Table of maximum zone-centre phonon frequency without LO shift, mean nearest-neighbour distance and minimum direct gap for crystals that contain arsenic

This table gives the maximum zone-centre phonon frequency without LO shift, mean nearest-neighbour distance and minimum direct gap of 12 crystals that contain arsenic, as obtained from LDA calculations carried out in GPAW.

```
crystal   structure  max. phonon at Γ, no LO shift (cm⁻¹)  mean nearest-neighbour distance (Å)  minimum direct gap (eV)
AlGaBAs3       P3m1                                 636.9                               2.2491                    0.324
Al4AsP3        Amm2                                 433.0                               2.3638                    1.291
SrLiAs        P-6m2                                 419.6                               2.7484                    0.823
Al2GaAs3      I-4m2                                 389.7                               2.4385                    1.254
GaAlAs2         R3m                                 364.6                               2.4387                    0.862
Ga3As2P       I-4m2                                 362.8                               2.4014                    0.853
AlInAs2         R3m                                 354.8                               2.4771                    0.571
BaLiAs     P6_3/mmc                                 351.2                               2.8831                    0.732
SrZnAsF      P4/nmm                                 308.0                               2.4763                    0.626
CaMg2As2      P-3m1                                 284.8                               2.6896                    1.692
CaCd2As2      P-3m1                                 191.6                               2.7228                    0.286
CsNa2As     Heusler                                 142.9                               3.2595                    0.682
```

The highest maximum zone-centre phonon frequency without LO shift in the table belongs to AlGaBAs3, with 636.9 cm⁻¹, and the lowest maximum zone-centre phonon frequency without LO shift to CsNa2As, with 142.9 cm⁻¹. In most cases, a higher maximum zone-centre phonon frequency without LO shift goes together with a smaller mean nearest-neighbour distance. The trend does not hold for SrLiAs and SrZnAsF. Although SrLiAs has the higher maximum zone-centre phonon frequency without LO shift of the two (419.6 cm⁻¹ against 308.0 cm⁻¹), its mean nearest-neighbour distance is larger than that of SrZnAsF (2.7484 Å against 2.4763 Å).